## A table of surface energy and net spin moment per atom for films with (100) faces

For each of 11 films with (100) faces, the table shows the surface energy and net spin moment per atom. These are calculated values (PBEsol, the unnamed code).

```
crystal            crystal structure    film  surface energy (J/m²)  net moment per atom (μB)
La2Co2Se2O3(100)              I4/mmm   6.0 Å                   0.89                     0.443
Sr2Fe2Se2OF2(100)             I4/mmm   6.0 Å                   0.79                     0.750
CeYAg2Se4(100)                  C2/m  12.3 Å                   0.21                     0.125
VO2(100)                        Pnma  18.5 Å                   0.47                     0.333
Sr2CoCu2S2O2(100)             I4/mmm   7.6 Å                   0.91                     0.258
ThCo2As2(100)                 P4/nmm   4.1 Å                   1.26                     0.000
MgFeF4(100)                     Cmmm  10.0 Å                   0.56                     0.667
HfVO4(100)                      P2_1   4.8 Å                   1.20                     0.167
FeP(100)                        Pnma   5.1 Å                   2.81                     0.601
Ti2Co(100)                    I4/mmm  11.8 Å                   2.63                     0.161
TaCrO4(100)                   Pmn2_1   7.6 Å                   1.43                     0.500
```

The surface energy does not follow the net spin moment per atom in any clear way. Of all entries, FeP(100) has the highest surface energy (2.81 J/m²) and CeYAg2Se4(100) the lowest surface energy (0.21 J/m²). The mean surface energy is 0.63 J/m² among the 3 crystals that contain selenium and 1.41 J/m² among the others.